## Volume per atom and minimum direct gap of crystals that contain barium

The volume per atom and minimum direct gap of 8 crystals that contain barium follow. They were calculated with CP2K 2026.2, using optB88-vdW.

\begin{tabular}{lrrr}
\hline
crystal & structure & volume per atom (Å³) & minimum direct gap (eV) \\
\hline
Ba2SnO4 & I4/mmm & 17.243 & 2.519 \\
Ba2PbO4 & I4/mmm & 18.604 & 1.363 \\
BaSnPCl & R3m & 32.281 & 1.173 \\
Ba2ZrO4 & I4/mmm & 17.414 & 3.276 \\
BaZrO3 & cubic perovskite & 15.223 & 3.401 \\
BaSe2 & I4/mmm & 33.353 & 1.003 \\
Ba4Te3S & Pm-3m & 41.437 & 1.647 \\
Ba3Zr2O7 & I4/mmm & 16.507 & 3.317 \\
\hline
\end{tabular}

In most cases a larger minimum direct gap goes with a smaller volume per atom. This is a tendency, not a law. An exception: Ba4Te3S has a larger minimum direct gap than BaSnPCl (1.647 eV against 1.173 eV). Its volume per atom is larger all the same (41.437 Å³ against 32.281 Å³). The mean minimum direct gap is 3.331 eV for the 3 crystals that contain zirconium, and 1.541 eV for the rest.